**Electron affinity and minimum direct gap in a set of films that contain phosphorus**

What follows is a table of electron affinity and minimum direct gap for 11 films that contain phosphorus, computed with HSE06@PBE in GPAW. Structures came from an earlier relaxation with PBEsol.

\begin{tabular}{lrrrr}
\hline
crystal & crystal structure & film & electron affinity (eV) & minimum direct gap (eV) \\
\hline
AlIn2SbP2(100) & Imm2 & 8.4 Å & 3.70 & 1.701 \\
GaP(110) & – & 10 Å, P at the surface & 4.17 & 2.367 \\
Ga3As2P(10-10) & P6\_3mc & 3.4 Å & 3.10 & 2.616 \\
Ga3AsP2(010) & Imm2 & 11.7 Å & 3.99 & 2.251 \\
AlGa2P2N(100) & Imm2 & 7.2 Å & 4.29 & 1.292 \\
In3AsP2(11-20) & P3m1 & 4.2 Å & 3.34 & 2.391 \\
Ga2AsP(11-20) & P3m1 & 9.8 Å & 3.63 & 2.215 \\
InP(110) & zinc blende & 8.3 Å & 3.65 & 1.968 \\
GaAlP2(110) & I-42d & 3.9 Å & 3.47 & 2.947 \\
Al2B3P5(010) & Cm & 5.1 Å & 4.73 & 0.850 \\
B2PN(11-20) & R3m & 8.7 Å & 4.11 & 1.869 \\
\hline
\end{tabular}

Al2B3P5(010) has the largest electron affinity here (4.73 eV), and Ga3As2P(10-10) the smallest (3.10 eV). Crystals with a larger minimum direct gap mostly have a smaller electron affinity, though not in every case. Not every crystal follows the trend. For GaP(110) the minimum direct gap is 2.367 eV, larger than the 1.701 eV of AlIn2SbP2(100), and still its electron affinity (4.17 eV) is larger than that of AlIn2SbP2(100) (3.70 eV). Mean electron affinity: 3.52 eV for the 4 crystals that contain arsenic, 4.02 eV for all the others.